## Table of density of states near the Fermi level and Fermi velocity for crystals that contain copper

The table below lists the density of states near the Fermi level and Fermi velocity of 9 crystals that contain copper, calculated with MS2 in VASP. Prior to these calculations, the geometries were relaxed using another method, PBE. No calculation is needed for the mean atomic mass, which is fixed by the formula of each crystal.

| crystal | mean atomic mass (u) | DOS within 0.2 eV of the Fermi level (states/eV per atom) | mean Fermi velocity (×10⁵ m/s) |
|---|---|---|---|
| LiCu3 (I4/mmm) | 49.39 | 0.3 | 8.8 |
| Cu2AgSn (P4/mmm) | 88.42 | 0.3 | 10.9 |
| AlCu (R-3m) | 45.26 | 0.3 | 9.0 |
| AlCo2Cu (P-6m2) | 52.10 | 0.4 | 4.0 |
| FeCuSe2 (P3m1) | 69.33 | 1.0 | 1.9 |
| InCuAu2 (P4/mmm) | 143.08 | 0.3 | 11.6 |
| AlCu2Ag (Cmmm) | 65.49 | 0.3 | 9.8 |
| CuAu (WC type) | 130.26 | 0.3 | 11.1 |
| AlNiCu2 (P2/m) | 53.19 | 0.4 | 5.3 |

Of all entries, InCuAu2 has the highest Fermi velocity, at 11.6 ×10⁵ m/s, while FeCuSe2 has the lowest Fermi velocity, at 1.9 ×10⁵ m/s. Density of states near the Fermi level and Fermi velocity run roughly against each other: the crystals with a higher density of states near the Fermi level mostly have a lower Fermi velocity.